### Calculated maximum atomic spin moment and Fermi velocity for crystals that contain iron

The table lists maximum atomic spin moment and Fermi velocity for 6 crystals that contain iron. All values were calculated with vdW-DF2 in SIESTA 5.4.2. Before these calculations, the structures had been relaxed with PBE.

| crystal | max. spin moment of an atom (μB) | mean Fermi velocity (×10⁵ m/s) |
|---|---|---|
| FeMo2 (Fmmm) | 2.23 | 5.33 |
| FeRu (R-3m) | 2.24 | 4.10 |
| FeRu (CsCl type) | 2.64 | 3.50 |
| FeNi (P4/mmm) | 2.68 | 4.89 |
| FeRu (Cmmm) | 2.70 | 3.74 |
| FePt (P4/mmm) | 2.96 | 5.15 |

No clear tendency links the Fermi velocity to the maximum atomic spin moment in these data. The largest maximum atomic spin moment in the table is that of FePt, 2.96 μB. The smallest is that of FeMo2, 2.23 μB.